### Sheets that contain oxygen and their computed mean nearest-neighbour distance, ionisation energy and band gap

These are my r2SCAN results from VASP 6.6.1 for 8 sheets that contain oxygen, listing the mean nearest-neighbour distance, ionisation energy and band gap of each.

| crystal | form | mean nearest-neighbour distance (Å) | ionisation energy (eV) | band gap (eV) |
|---|---|---|---|---|
| Cs2O | single layer | 2.86 | 1.669 | 0.9 |
| Tl2O | turned 180°, Tl over a deeper Tl | 2.54 | 4.941 | 1.1 |
| BiSbBr2O2 | single layer | 2.53 | 6.976 | 2.1 |
| BiOF | single layer | 2.41 | 7.153 | 4.3 |
| ZrHfO4 | single layer | 2.09 | 8.187 | 5.0 |
| WO2 | single layer | 2.04 | 6.620 | 1.5 |
| TiO2 | single layer | 1.97 | 8.693 | 3.1 |
| CdPO3 | single layer | 1.71 | 7.837 | 2.0 |

Of all the entries, ZrHfO4 comes out with the largest band gap (5.0 eV), while the smallest band gap belongs to Cs2O (0.9 eV). The ionisation energy and the band gap follow each other fairly well: a higher ionisation energy mostly means a larger band gap, with some exceptions. One case that doesn't fit is TiO2 compared with BiOF. The ionisation energy of TiO2 is 8.693 eV and that of BiOF is 7.153 eV, but the band gap of TiO2 (3.1 eV) is smaller than the 4.3 eV of BiOF.